Films with (010) faces, calculated surface energy and work function

The table below lists the surface energy and work function of 11 films with (010) faces, calculated with PBE in GPAW 26.7.0.

| crystal | crystal structure | film | surface energy (J/m²) | work function (eV) |
|---|---|---|---|---|
| TiWO4(010) | Cmmm | 6.9 Å | 0.696 | 5.1 |
| Ru2AsP(010) | Pmc2_1 | 6.5 Å | 1.886 | 4.2 |
| NbVP2(010) | Imm2 | 9.9 Å | 2.607 | 4.7 |
| NbW(010) | Cmmm | 11.4 Å | 2.671 | 4.6 |
| CoNiB2(010) | Amm2 | 7.3 Å | 2.751 | 5.0 |
| Pb6SeS5(010) | C2/m | 6.4 Å | 0.556 | 4.3 |
| GaInSb2(010) | Cm | 8.7 Å | 0.304 | 4.3 |
| TiWSi2(010) | P-6m2 | 5.9 Å | 2.052 | 3.8 |
| Co2Rh(010) | Immm | 7.2 Å | 2.302 | 4.6 |
| Ti2GaSi(010) | Pmc2_1 | 15.3 Å | 2.101 | 4.2 |
| TiCrO4(010) | Cmmm | 6.5 Å | 0.355 | 6.0 |

We see no clear connection between the work function and the surface energy among these crystals. The work function ranges from 3.8 eV for TiWSi2(010) to 6.0 eV for TiCrO4(010).